Films that contain germanium: work function and density of states near the Fermi level

This table covers 7 films that contain germanium. It gives their work function and density of states near the Fermi level, calculated with PBEsol. The program was GPAW 26.7.0. Structures: relaxed first with LDA, a separate method.

| crystal | crystal structure | film | work function (eV) | DOS within 0.2 eV of the Fermi level (states/eV per atom) |
|---|---|---|---|---|
| Pt2SiGe(100) | – | 7 Å, Ge at the surface | 4.90 | 0.39 |
| Si2GeC(100) | Pmn2_1 | 5.0 Å | 4.82 | 0.45 |
| Pt4Si2GeSn(100) | – | 7 Å, Sn at the surface | 4.78 | 0.37 |
| SiGe2C(11-20) | R3m | 8.8 Å | 4.53 | 0.30 |
| Pt4Si2GePb(100) | – | 7 Å, Pb at the surface | 4.48 | 0.38 |
| ZrPt4Si2Ge(100) | – | 7 Å, Zr at the surface | 4.08 | 0.36 |
| TiSiGe(010) | Fdd2 | 10.7 Å | 3.97 | 0.64 |

The density of states near the Fermi level does not predict the work function here. No clear tendency is visible. The highest density of states near the Fermi level belongs to TiSiGe(010), at 0.64 states/eV per atom. The lowest density of states near the Fermi level belongs to SiGe2C(11-20), at 0.30 states/eV per atom.